This section reports the effective electron mass and effective hole mass of 13 crystals of space group C2/m that contain oxygen. The values were calculated with VASP, using r2SCAN. No calculation is involved in the mean atomic mass, which is determined by the formula.

```
crystal     electron mass (mₑ)  hole mass (mₑ)  mean atomic mass (u)
Sc2O3                    2.568            2.47                 27.58
Nb8Ag2O21                1.656            2.52                 41.77
TiGe3O8                  1.371            1.45                 32.81
La4Y2O9                  1.271            1.99                 58.50
ZrSi2GeO8                1.098            1.51                 29.00
Zr3HfO8                  0.900            1.94                 48.35
Pb2TeO5                  0.603            1.48                 77.75
Zr2SiGeO8                0.471            1.75                 34.26
TaPb2BiO6                0.461            0.48                 90.03
Si6GeSnO16               0.442            1.29                 25.66
SiGe3O8                  0.311            1.29                 31.16
SiGe2SnO8                0.279            1.39                 35.00
SiSn3O8                  0.253            1.51                 42.68
```

A broad positive relation between effective hole mass and effective electron mass is observed: a larger effective hole mass mostly goes with a larger effective electron mass. A counterexample is Zr2SiGeO8, whose effective hole mass (1.75 mₑ) is larger than that of TiGe3O8 (1.45 mₑ) but whose effective electron mass (0.471 mₑ) is smaller than the value for TiGe3O8 (1.371 mₑ). Some of these crystals exist only on paper, and calculations of this kind do not indicate whether the others can be made.